### Point defects in crystals that contain iridium: distance to the site's neighbours, density of states near the Fermi level and change in volume per atom

The table below lists distance to the site's neighbours, density of states near the Fermi level and change in volume per atom for 7 point defects in crystals that contain iridium. All values were calculated with HSE06 in the unnamed plane-wave code.

```
crystal	crystal structure	defect	mean distance to neighbours (Å)	DOS within 0.4 eV of the Fermi level (states/eV per atom)	change in volume (%)
IrGe4	P3_121	Sn-doped, cell of 30 atoms	2.68	0.170	1.459
Ir	fcc	Hf-doped, cell of 27 atoms	2.71	0.655	1.280
VIr	P4/mmm	W-doped, cell of 32 atoms	2.68	0.690	0.809
Ir3Mo	P6_3/mmc	16.7% Nb	2.74	0.446	0.513
V3Ir	Pm-3n	Pt-doped, cell of 32 atoms	2.66	0.464	0.252
LaGa2PtIr	Cmme	Zn-doped, cell of 30 atoms	2.54	0.371	0.199
IrO2	P4_2/mnm	Li-doped, cell of 24 atoms	2.01	0.280	-1.053
```

Sorting by change in volume per atom roughly sorts by distance to the site's neighbours too. A larger change in volume per atom mostly means a larger distance to the site's neighbours. Compare Sn-doped IrGe4 and Ir3Mo with 16.7% Nb. Change in volume per atom: 1.459 % and 0.513 %. Distance to the site's neighbours: 2.68 Å and 2.74 Å. So Sn-doped IrGe4 has the larger change in volume per atom but the smaller distance to the site's neighbours. Ir3Mo with 16.7% Nb has the largest distance to the site's neighbours in the table, at 2.74 Å. Li-doped IrO2 has the smallest, at 2.01 Å.